The table below lists maximum zone-centre phonon frequency without LO shift, c-axis lattice thermal conductivity at 300 K and band gap for 7 crystals of space group P4/nmm, all calculated at the PBEsol level with VASP 6.6.1.

```
crystal  max. phonon at Γ, no LO shift (cm⁻¹)  c-axis lattice thermal conductivity at 300 K (W/(m K))  band gap (eV)
NaZnP                                   295.5                                                    2.18          0.852
KLiSe                                   370.2                                                    2.13          2.583
LaClO                                   461.0                                                    2.11          3.960
LaSF                                    335.4                                                    4.52          1.280
RbCaSb                                  196.8                                                    0.84          1.589
Al2GaN3                                 794.4                                                   14.54          2.301
CsLiSe                                  346.6                                                    0.76          2.389
```

Ranked by band gap, LaClO stands at the top with 3.960 eV and NaZnP at the bottom with 0.852 eV. Looking across the table, maximum zone-centre phonon frequency without LO shift and band gap tend to rise together, although the trend is not strict. The trend does not hold for Al2GaN3 and KLiSe. Although Al2GaN3 has the higher maximum zone-centre phonon frequency without LO shift (794.4 cm⁻¹ against 370.2 cm⁻¹), its band gap is smaller: 2.301 eV against 2.583 eV.